### Calculated mean nearest-neighbour distance, shear modulus and lattice parameter c for crystals with the rutile structure that contain oxygen

This table gives the mean nearest-neighbour distance, shear modulus and lattice parameter c of 6 crystals with the rutile structure that contain oxygen. The values are results of calculations with r2SCAN+D3(BJ)-ATM in the unnamed code.

```
crystal	mean nearest-neighbour distance (Å)	shear modulus (GPa)	c (Å)
HfO2	2.0837	108.73	3.22
SnO2	2.0544	98.60	3.20
IrO2	1.9553	107.52	3.16
GeO2	1.8752	149.95	2.87
VO2	1.9071	123.34	2.83
SiO2	1.7582	229.05	2.67
```

On the whole, the mean nearest-neighbour distance is larger where the lattice parameter c is larger. This is a tendency, not a law. Not every pair follows this. GeO2 has a lattice parameter c of 2.87 Å, and VO2 one of 2.83 Å. The mean nearest-neighbour distance of GeO2 is smaller, however, at 1.8752 Å compared with 1.9071 Å. Going down the group in the series SiO2 1.7582 Å, GeO2 1.8752 Å, SnO2 2.0544 Å, the mean nearest-neighbour distance rises steadily. Among these crystals, the mean nearest-neighbour distance of HfO2 is largest, namely 2.0837 Å. That of SiO2 is smallest, namely 1.7582 Å.